**Computed values of density and mean nearest-neighbour distance for crystals that contain tin**

This table records the density and mean nearest-neighbour distance calculated for 16 crystals that contain tin. SevenNet 0.13.0 was used with SevenNet-l3i5+D3(BJ) throughout.

\begin{tabular}{lrr}
\hline
crystal & density (g/cm³) & mean nearest-neighbour distance (Å) \\
\hline
SrLa2SnO6 (R32) & 5.4 & 2.160 \\
LaTaSn2O6 (C2/m) & 7.0 & 2.095 \\
SrSnBi2O6 (R32) & 7.2 & 2.142 \\
ZrPtSn (half-Heusler) & 10.5 & 2.752 \\
TiSnO4 (Cmmm) & 5.6 & 1.992 \\
BaSrTiSnO6 (P4mm) & 6.1 & 2.152 \\
SiGeSnAs4 (P2) & 5.1 & 2.446 \\
BaSrSn2O4 (P2\_1) & 5.9 & 2.221 \\
SiGe2SnO8 (Immm) & 5.9 & 1.855 \\
SiSn (Pmma) & 4.6 & 2.484 \\
SnSe2 (CdI2 type) & 5.8 & 2.729 \\
CdSnO2 (Pmm2) & 6.9 & 2.204 \\
Hf2SnSe4S2 (Cm) & 6.6 & 2.610 \\
MgZnSn2O6 (Pmc2\_1) & 6.3 & 2.038 \\
Hf3SnS8 (P2/m) & 5.8 & 2.543 \\
SrSnO3 (I4/mcm) & 6.3 & 2.175 \\
\hline
\end{tabular}

The densities did not follow the mean nearest-neighbour distances in any clear way. Of the crystals in the table, ZrPtSn had the highest density, at 10.5 g/cm³, and SiSn the lowest, at 4.6 g/cm³. A mean density of 5.2 g/cm³ was found for the 3 crystals that contain silicon, compared with 6.6 g/cm³ for the remaining ones. Similar mean nearest-neighbour distances did not mean similar densities. ZrPtSn and SnSe2 had mean nearest-neighbour distances of 2.752 Å and 2.729 Å but densities of 10.5 g/cm³ and 5.8 g/cm³. These calculations did not establish that all of the crystals can be made. Some of them have been described only on paper.